Comparing outward shift of the neighbours and maximum shift of a host atom among point defects in crystals that contain indium

The table below lists the outward shift of the neighbours and maximum shift of a host atom of 9 point defects in crystals that contain indium. All values were calculated with PET-MAD-S 1.6+D3(BJ) in UPET.

```
crystal      crystal structure                                                      defect  mean outward shift of neighbours (Å)  max. shift of a host atom (Å)
LiInTe2                   P3m1        Te vacancy (next to 1 In and 3 Li), cell of 35 atoms                                -0.142                           0.63
AlIn6As7                    Cm                  As vacancy (site 5 of 7), cell of 27 atoms                                -0.204                           0.56
Ga2In4As3P3                 Cm                  In vacancy (site 1 of 4), cell of 23 atoms                                -0.181                           0.42
In4As3P                   Amm2                 In vacancy (next to 4 As), cell of 31 atoms                                -0.304                           0.32
Ga2In2Se3S                P3m1  Ga-on-In antisite (next to 1 Ga and 3 S), cell of 32 atoms                                -0.151                           0.16
MgGaInTe4                  I-4                         Ga-on-In antisite, cell of 35 atoms                                -0.153                           0.16
AlInCu2Se4                 I-4                  Cu vacancy (site 2 of 2), cell of 31 atoms                                -0.101                           0.10
GaIn3P4                     Cm            Ga-on-P antisite (site 3 of 4), cell of 32 atoms                                 0.022                           0.10
In2SeS                     R3m                          Se-on-S antisite, cell of 28 atoms                                 0.032                           0.04
```

When we compare maximum shift of a host atom and outward shift of the neighbours, we find that they tend to move in opposite directions: a larger maximum shift of a host atom mostly goes with a smaller outward shift of the neighbours. The trend does not hold for the Te vacancy in LiInTe2 and the In vacancy in In4As3P. Although the maximum shift of a host atom of the Te vacancy in LiInTe2 is larger (0.63 Å compared with 0.32 Å), its outward shift of the neighbours of -0.142 Å is larger than the -0.304 Å of the In vacancy in In4As3P. It is useful to divide the table into two groups. For the 3 crystals that contain selenium, the mean maximum shift of a host atom is 0.10 Å. For the other crystals it is 0.36 Å. The maximum shift of a host atom ranges from 0.04 Å for the Se-on-S antisite in In2SeS to 0.63 Å for the Te vacancy in LiInTe2.